The table below lists the elastic constant C11, mean nearest-neighbour distance and transverse speed of sound of 13 crystals of space group P3m1 that contain antimony, calculated with PET-OMAD-S in UPET 0.3.1.

```
crystal      C11 (GPa)  mean nearest-neighbour distance (Å)  transverse speed of sound (km/s)
Ga2InBi2Sb       68.68                                2.722                             1.626
In2SbAs          71.32                                2.689                             1.880
AlIn3Sb4         72.12                                2.759                             1.970
In3Sb2As         72.64                                2.728                             1.904
Al2GaIn3Sb6      79.12                                2.716                             2.082
Al2InSbAs2       87.04                                2.542                             2.346
Ga2SbAs          92.17                                2.508                             2.329
Y3Sc2InSb6       96.76                                2.979                             2.087
Al2SbAs          96.88                                2.520                             2.705
Al6Sb2AsP3      111.43                                2.432                             3.099
Ga3SbP2         114.95                                2.395                             2.722
GaB2SbP2        192.87                                2.103                             3.778
B3Sb2As         222.00                                2.169                             3.665
```

Transverse speed of sound ranges from 1.626 km/s for Ga2InBi2Sb up to 3.778 km/s for GaB2SbP2. By and large, transverse speed of sound increases along with elastic constant C11 across these crystals. One exception: Y3Sc2InSb6 has the higher elastic constant C11 (96.76 GPa against 87.04 GPa for Al2InSbAs2), yet its transverse speed of sound (2.087 km/s) is lower than that of Al2InSbAs2 (2.346 km/s). Along the series Al2SbAs 2.705 km/s, Ga2SbAs 2.329 km/s, In2SbAs 1.880 km/s, one element moves down its group and the transverse speed of sound falls at each step.